# Crystals with the hcp structure compared by Fermi velocity and density of states near the Fermi level

The table below lists the Fermi velocity and density of states near the Fermi level of 19 crystals with the hcp structure, as calculated with r2SCAN in GPAW 26.7.0. Relaxation of the crystal structures had been carried out beforehand with PBEsol.

```
crystal  mean Fermi velocity (×10⁵ m/s)  DOS within 0.2 eV of the Fermi level (states/eV per atom)
Pd                                  2.4                                                        2.2
Y                                   2.8                                                        1.8
Ni                                  2.4                                                        1.7
La                                  3.7                                                        1.7
Rh                                  4.3                                                        1.6
Lu                                  3.2                                                        1.6
Ta                                  5.2                                                        1.2
Fe                                  3.9                                                        1.1
Ti                                  3.2                                                        0.9
Pb                                 10.9                                                        0.6
Os                                  8.3                                                        0.5
In                                 15.1                                                        0.4
Tl                                 11.7                                                        0.4
Al                                 15.4                                                        0.4
Cu                                 10.1                                                        0.3
Au                                 14.0                                                        0.3
Ag                                 13.8                                                        0.3
Cd                                 14.4                                                        0.2
Zn                                 15.2                                                        0.2
```

The Fermi velocity and the density of states near the Fermi level tend to move in opposite directions: where the Fermi velocity is higher, the density of states near the Fermi level is mostly lower. The tendency does not hold for Rh and Ti. With a Fermi velocity of 4.3 ×10⁵ m/s, Rh exceeds Ti (3.2 ×10⁵ m/s) in this respect, but its density of states near the Fermi level of 1.6 states/eV per atom is higher than that of Ti, which is 0.9 states/eV per atom.